## Zinc-doped crystals: change in volume per atom and density of states near the Fermi level

Listed below are 9 zinc-doped crystals together with their change in volume per atom and density of states near the Fermi level, as calculated in the unnamed plane-wave code at the r2SCAN level.

| crystal | crystal structure | defect | change in volume (%) | DOS within 0.4 eV of the Fermi level (states/eV per atom) |
|---|---|---|---|---|
| CoPtO2 | R-3m | Zn-doped, cell of 28 atoms | 1.4 | 0.260 |
| W | bcc | Zn-doped, cell of 32 atoms | −0.3 | 0.398 |
| TiAu | P4/nmm | Zn-doped, cell of 32 atoms | −0.5 | 0.527 |
| LaGa2PtIr | Cmme | Zn-doped, cell of 30 atoms | 0.1 | 0.458 |
| GaInSe3 | R32 | Zn-doped, cell of 30 atoms | 0.1 | 0.465 |
| LaCuO3 | R-3c | Zn-doped, cell of 40 atoms | 0.6 | 0.239 |
| Zr5Ga2C3 | R-3m | Zn-doped, cell of 30 atoms | 0.1 | 0.334 |
| CoTe2 | Pnnm | Zn-doped, cell of 24 atoms | 3.0 | 0.692 |
| Ti2SiGe | Pmmm | Zn-doped, cell of 32 atoms | −0.3 | 0.576 |

Sorting the crystals by density of states near the Fermi level does not bring any clear order to the change in volume per atom.